Using Quantum ESPRESSO and PBEsol, we determined the surface energy, mean nearest-neighbour distance and density of states near the Fermi level of 9 films with (110) faces. The table summarizes these results.

| crystal | crystal structure | film | surface energy (J/m²) | mean nearest-neighbour distance (Å) | DOS within 0.2 eV of the Fermi level (states/eV per atom) |
|---|---|---|---|---|---|
| MnCo(110) | CsCl type | 4.0 Å | 2.80 | 2.34 | 1.61 |
| Al4Ni3(110) | C2/m | 10.8 Å | 1.72 | 2.36 | 0.53 |
| NiCu(110) | P4/mmm | 10.5 Å | 2.31 | 2.44 | 1.61 |
| AlPt(110) | CsCl type | 4.3 Å | 1.34 | 2.60 | 0.54 |
| TiZn2Pd(110) | P4/mmm | 4.2 Å | 1.56 | 2.61 | 0.95 |
| VZn2Au(110) | P4/mmm | 7.7 Å | 1.54 | 2.62 | 0.54 |
| CuSn4(110) | Ccce | 11.1 Å | 0.57 | 2.66 | 0.46 |
| Mg2CdAu(110) | Heusler | 7.1 Å | 0.78 | 2.84 | 0.38 |
| CaHg(110) | CsCl type | 15.8 Å | 0.66 | 3.18 | 0.65 |

Crystals with a higher density of states near the Fermi level mostly showed a higher surface energy as well. The tendency did not hold for CaHg(110) compared with Al4Ni3(110): with a higher density of states near the Fermi level (0.65 states/eV per atom against 0.53 states/eV per atom), CaHg(110) had a lower surface energy, 0.66 J/m² against 1.72 J/m².